Maximum atomic spin moment and lattice parameter a calculated for crystals of space group P4_2/m

The table below lists the maximum atomic spin moment and lattice parameter a of 9 crystals of space group P4_2/m. All values were calculated with PBE+U in VASP 6.6.1.

```
crystal   max. spin moment of an atom (μB)  a (Å)
Rb2V4O9                               1.07  5.789
Cs2V4O9                               1.07  5.853
Rb2Cr4O9                              2.12  5.820
Cs2Cr4O9                              2.13  5.877
K2Cr4O9                               2.13  5.780
K2Mn4O9                               3.01  5.803
Rb2Mn4O9                              3.02  5.836
FeOF                                  4.28  6.652
YFeF6                                 4.45  4.913
```

Along the series K2Cr4O9 2.13 μB, Rb2Cr4O9 2.12 μB, Cs2Cr4O9 2.13 μB, in which one element moved down its group, the maximum atomic spin moment did not follow a single direction. Sorting the crystals by maximum atomic spin moment did not bring them into any recognisable order of lattice parameter a.